**Results for crystals that contain phosphorus, maximum zone-centre phonon frequency without LO shift, elastic constant C33, elastic constant C11 and Young's modulus**

For 17 crystals that contain phosphorus I computed the maximum zone-centre phonon frequency without LO shift, elastic constant C33, elastic constant C11 and Young's modulus with PET-MAD-S 1.6 in UPET 0.3.1, and the results are collected in the table below.

```
crystal             max. phonon at Γ, no LO shift (cm⁻¹)  C33 (GPa)  C11 (GPa)  Young's modulus (GPa)
B5PN4 (R3m)                                       1186.5      828.4      590.6                    603
NbVPC (P-6m2)                                      587.6      425.2      363.9                    353
ScTaP2 (P-3m1)                                     434.6      223.1      207.7                    196
Al3B2As2P3 (R3m)                                   729.6      237.9      176.4                    156
TaNb6P7 (R-3m)                                     426.5      197.7      225.6                    151
La2PN (R-3m)                                       347.1      144.1      148.2                    121
Al3As2P (I-4m2)                                    428.4      108.6      135.9                    106
Al4As3P (R3m)                                      439.5      143.1      133.8                    103
Al3Ga2As4P (I-4m2)                                 432.0      104.8      130.9                    103
Al5In3P8 (P3m1)                                    466.6      160.2      131.7                    101
MgSn2P2 (R-3m)                                     288.4       47.8      102.2                     71
Mg2SnPCl3 (P4/mmm)                                 272.4       92.7      110.8                     69
Mg2PBr (P3m1)                                      333.2      104.3       98.3                     57
In5Sb3AsP (R3m)                                    301.1       90.2       80.3                     57
MgPbAsP (R3m)                                      315.6       84.4       78.7                     51
K4PCl (P-6m2)                                      203.7       21.7       33.3                     18
Cs4PCl (P-6m2)                                     147.6       18.8       25.6                     15
```

There is a general tendency for the elastic constant C11 to be higher where the elastic constant C33 is higher, with some exceptions. One pair that goes against the trend is Al3B2As2P3 and TaNb6P7. The elastic constant C33 is 237.9 GPa for Al3B2As2P3 and 197.7 GPa for TaNb6P7, while the elastic constant C11 is 176.4 GPa and 225.6 GPa, so the elastic constant C11 of Al3B2As2P3 is lower despite its higher elastic constant C33. Al5In3P8 versus Al3As2P breaks the pattern too. Although Al5In3P8 is the one with the higher elastic constant C33 (160.2 GPa, where Al3As2P has 108.6 GPa), its elastic constant C11 is lower, with 131.7 GPa for Al5In3P8 compared with 135.9 GPa for Al3As2P. Looking at the elastic constant C33, the extremes are B5PN4 at 828.4 GPa and Cs4PCl at 18.8 GPa.